**Crystals that contain nitrogen compared by density of states near the Fermi level and maximum atomic spin moment**

Calculations with LDA in PySCF 2.15.1 supplied the density of states near the Fermi level and maximum atomic spin moment for the 6 crystals that contain nitrogen listed here. The crystal structures used here had previously been relaxed with PBEsol. Unlike the other columns, the mean atomic mass was not calculated but derived from each formula.

```
crystal          DOS within 0.2 eV of the Fermi level (states/eV per atom)  max. spin moment of an atom (μB)  mean atomic mass (u)
TmN (rock salt)                                                        2.2                              1.78                  91.5
TiVCrN3 (P3m1)                                                         0.6                              2.28                  32.1
Fe3NiN (Pm-3m)                                                         1.0                              2.33                  48.0
Mn3NiN (Pm-3m)                                                         0.9                              2.33                  47.5
PrN (rock salt)                                                        3.1                              2.24                  77.5
HfCrN2 (P-6m2)                                                         0.5                              1.81                  64.6
```

Where the mean atomic mass is higher, the maximum atomic spin moment is generally smaller. The trend fails for Fe3NiN against TiVCrN3: Fe3NiN leads in mean atomic mass (48.0 u against 32.1 u), but its maximum atomic spin moment is larger (2.33 μB against 2.28 μB).